# Films that contain gold: surface energy and mean nearest-neighbour distance

We calculated the surface energy and mean nearest-neighbour distance of 10 films that contain gold with SevenNet-l3i5, using SevenNet 0.13.0, and collected the results in the table below.

```
crystal	crystal structure	film	surface energy (J/m²)	mean nearest-neighbour distance (Å)
CuAuSn2(11-20)	P-3m1	8.5 Å	0.574	2.6817
AuPd(11-20)	R-3m	10.1 Å	1.314	2.7984
VAu4(110)	I4/m	4.6 Å	0.834	2.7595
Al2Tl2CoAu(11-20)	R-3m	8.4 Å	0.737	2.5311
BaAu5(10-10)	P6/mmm	8.0 Å	0.571	2.8408
Au2O3(010)	Fdd2	9.7 Å	0.861	1.9921
Ca3Au(010)	Pnma	9.7 Å	0.255	3.0385
Cu3Au(111)	Cu3Au type	8.6 Å	1.123	2.6334
BaAu2PbO4(010)	C2/m	7.6 Å	0.289	2.1103
CoAuSi2(100)	Pmn2_1	3.5 Å	0.961	2.2722
```

Of all the crystals listed, AuPd(11-20) has the highest surface energy at 1.314 J/m², while Ca3Au(010) has the lowest at 0.255 J/m². We see no clear link between the mean nearest-neighbour distance and the surface energy for these crystals. AuPd(11-20) and VAu4(110) have nearly the same mean nearest-neighbour distance (2.7984 Å and 2.7595 Å), but clearly different surface energies: 1.314 J/m² for AuPd(11-20) and 0.834 J/m² for VAu4(110).